For 13 crystals that contain oxygen, we calculated the net spin moments per atom with optB86b-vdW, using VASP 6.6.1, and gathered the results in the table. For the geometry, an earlier relaxation with PBEsol was used. The average atomic mass comes from the chemical formula rather than from the calculations.

```
crystal               structure  mean atomic mass (u)  net moment per atom (μB)
Sr2ZrRuO6                  I4/m                    46                     0.200
Ta2FeRuPb4O12            I4/mmm                    77                     0.300
Fe2O3                      R-3c                    32                     0.400
TiAlO3                      R3c                    25                     0.201
LaCrO3         cubic perovskite                    48                     0.599
NaFeO2                     R-3m                    28                     1.175
ZnAl4CuO8                 F-43m                    26                     0.071
NaFeO2                 P4_12_12                    28                     1.243
GeFe2O4                  spinel                    35                     1.143
BaSrFeBiO6                F-43m                    59                     0.295
Na3MnPCO7                P2_1/m                    21                     0.385
Y2MnCoO6                  P-6m2                    39                     0.556
MnO2                     rutile                    29                     0.999
```

In this set, the mean atomic mass does not follow the net spin moment per atom in any obvious way. No crystal in the table exceeds the net spin moment per atom of NaFeO2 (P4_12_12), at 1.243 μB, and none falls below that of ZnAl4CuO8, at 0.071 μB. Among the 3 crystals that contain sodium, the mean net spin moment per atom is 0.934 μB. The remaining crystals average 0.476 μB.